Listed here are 10 crystals of space group R3m with their band gaps. These are calculated values, obtained with r2SCAN in VASP, not measurements. The crystal structures were relaxed beforehand with rev-vdW-DF2, a different method from the one used for the values here. The mean atomic mass listed here follows from the formula alone and is not an output of the calculations.

\begin{tabular}{lrr}
\hline
crystal & band gap (eV) & mean atomic mass (u) \\
\hline
GaBSbN & 0.000 & 54.08 \\
Ge2SnSb2Te6 & 0.000 & 115.74 \\
AlBSbP & 0.000 & 47.63 \\
Si3GeC6 & 0.000 & 22.90 \\
GaInSbN & 0.000 & 80.08 \\
Ge2BiSbTe5 & 0.281 & 123.78 \\
TaPb3PO8 & 3.228 & 73.96 \\
NbPb3PO8 & 3.260 & 67.19 \\
VPb3PO8 & 3.455 & 63.96 \\
Pb3AsPO8 & 3.542 & 65.81 \\
\hline
\end{tabular}

For these crystals the mean atomic mass and the band gap appear unrelated, at least in any way that is clear from the table. Consider VPb3PO8 3.455 eV, NbPb3PO8 3.260 eV, TaPb3PO8 3.228 eV. Here one element moves down its group while the rest stay the same, and the band gap decreases each time. Of the crystals listed, 4 contain lead. Their mean band gap is 3.371 eV, while that of the others is 0.047 eV.